**Defect formation energy, maximum gap near the Fermi level and maximum shift of a host atom of point defects in crystals that contain germanium**

For 10 point defects in crystals that contain germanium, we calculated the defect formation energy, maximum gap near the Fermi level and maximum shift of a host atom with LDA, using CP2K. The results are collected in the table below.

| crystal | crystal structure | defect | defect formation energy (eV) | max. gap near the Fermi level (eV) | max. shift of a host atom (Å) |
|---|---|---|---|---|---|
| Mg6SiGe2 | Immm | H interstitial, cell of 37 atoms | 1.1 | 0.22 | 0.1 |
| Mg4SiGe | P4/mmm | Ge-on-Si antisite, cell of 24 atoms | −0.5 | 0.27 | 0.0 |
| Sc2Ge2Te5 | P-3m1 | Cu interstitial, cell of 37 atoms | 0.6 | 0.39 | 0.1 |
| Ge3Sn3Te5S | P1 | Sn vacancy (next to 6 Te), cell of 23 atoms | 0.6 | 0.42 | 0.4 |
| GeBiSbTe4 | R3m | Bi vacancy, cell of 27 atoms | 1.8 | 0.52 | 0.3 |
| ZnGeP2 | I-42d | Cu interstitial, cell of 33 atoms | 1.9 | 0.69 | 0.1 |
| GeSnO4 | Pnc2 | O vacancy (next to 1 Ge and 2 Sn), cell of 23 atoms | 4.2 | 1.58 | 0.4 |
| SiGe3Sn2N8 | R3m | Sn-on-Ge antisite, cell of 28 atoms | 1.1 | 1.60 | 0.1 |
| Ge3SnO8 | Cmmm | O vacancy (site 2 of 3), cell of 23 atoms | 4.6 | 1.62 | 0.3 |
| GeO2 | P4_2/mnm | H interstitial, cell of 25 atoms | 1.7 | 2.15 | 0.3 |

Among these crystals, the O vacancy in Ge3SnO8 has the highest defect formation energy, 4.6 eV, and the Ge-on-Si antisite in Mg4SiGe the lowest, −0.5 eV. Crystals with a larger maximum gap near the Fermi level tend to have a higher defect formation energy as well, although the trend is not strict. Compared with the O vacancy in GeSnO4, the H interstitial in GeO2 has a larger maximum gap near the Fermi level (2.15 eV versus 1.58 eV) but a defect formation energy that is lower (1.7 eV versus 4.2 eV), contrary to the general tendency. The same kind of deviation appears for the Sn-on-Ge antisite in SiGe3Sn2N8 relative to the Bi vacancy in GeBiSbTe4, since the Sn-on-Ge antisite in SiGe3Sn2N8 combines a larger maximum gap near the Fermi level (1.60 eV, compared with 0.52 eV) with a lower defect formation energy (1.1 eV, compared with 1.8 eV). With almost equal maximum gaps near the Fermi level (1.60 eV for the Sn-on-Ge antisite in SiGe3Sn2N8, 1.62 eV for the O vacancy in Ge3SnO8), the two crystals still differ distinctly in defect formation energy: 1.1 eV against 4.6 eV. The energies of the defects, which are neutral, are calculated for exchange of atoms with the pure elements.